**Computed maximum atomic spin moment and density of states near the Fermi level across films that contain manganese**

The table below lists maximum atomic spin moment and density of states near the Fermi level for 13 films that contain manganese, all calculated at the r2SCAN level with the unnamed code.

```
crystal             crystal structure                     film  max. spin moment of an atom (μB)  DOS within 0.2 eV of the Fermi level (states/eV per atom)
MnZn2CdO4(110)                      –   9 Å, Mn at the surface                               4.1                                                       0.05
Mn2ZnO6(10-10)                  P-31m                   12.4 Å                               2.4                                                       0.25
Sr3MnN3(0001)                  P6_3/m                    7.8 Å                               1.8                                                       0.32
MnRhSb(110)              half-Heusler                   10.6 Å                               4.3                                                       0.55
Mn4Ni4N(111)                        –   8 Å, Ni at the surface                               3.4                                                       0.60
MnGa2Ni4Re(100)                     –   8 Å, Re at the surface                               3.6                                                       0.67
Mn5Zn2Al3Co10(110)                  –  10 Å, Zn at the surface                               3.5                                                       0.69
Y5Mn5Al3Ga2(100)                    –  10 Å, Ga at the surface                               3.8                                                       0.76
MnNi3(311)                 Cu3Au type                    4.2 Å                               4.1                                                       0.78
MnGa2Ni4W(100)                      –    8 Å, W at the surface                               3.6                                                       0.78
YMnAl(100)                          –  10 Å, Al at the surface                               3.6                                                       0.80
Y5Mn5Al3Pb2(100)                    –  10 Å, Pb at the surface                               3.6                                                       0.80
Mn4Fe4N(111)                        –   8 Å, Fe at the surface                               3.5                                                       0.86
```

Ranked by density of states near the Fermi level, Mn4Fe4N(111) stands at the top with 0.86 states/eV per atom and MnZn2CdO4(110) at the bottom with 0.05 states/eV per atom. Here, density of states near the Fermi level seems unrelated to maximum atomic spin moment. Of the crystals listed, 3 contain zinc. Their mean density of states near the Fermi level is 0.33 states/eV per atom, while the remaining ones average 0.69 states/eV per atom.